## Crystals of three elements, calculated density and elastic constant C11

For 8 crystals of three elements, the density and elastic constant C11 were calculated with SevenNet-l3i5 in SevenNet. The values are given below.

<table>
<tr><th>crystal</th><th>density (g/cm³)</th><th>C11 (GPa)</th></tr>
<tr><td>Ni9PdPt2 (P4/mmm)</td><td>11.7</td><td>258.9</td></tr>
<tr><td>Hf4H7O (P-43m)</td><td>10.7</td><td>201.1</td></tr>
<tr><td>YNiSb (half-Heusler)</td><td>7.0</td><td>172.6</td></tr>
<tr><td>TaIn6Mo (P4/mmm)</td><td>9.7</td><td>129.4</td></tr>
<tr><td>MnFePd6 (Fm-3m)</td><td>10.5</td><td>226.3</td></tr>
<tr><td>Zn5CoO6 (P3m1)</td><td>5.4</td><td>179.2</td></tr>
<tr><td>CoCu2Ru (Heusler)</td><td>9.5</td><td>195.3</td></tr>
<tr><td>NaEuCd2 (P4/mmm)</td><td>5.5</td><td>24.0</td></tr>
</table>

A tendency is seen for the elastic constant C11 to be higher in crystals whose density is higher. TaIn6Mo and Zn5CoO6 run against this. TaIn6Mo has the higher density (9.7 g/cm³ against 5.4 g/cm³), but its elastic constant C11, 129.4 GPa, is lower than the 179.2 GPa of Zn5CoO6. The density ranges from 5.4 g/cm³ for Zn5CoO6 to 11.7 g/cm³ for Ni9PdPt2.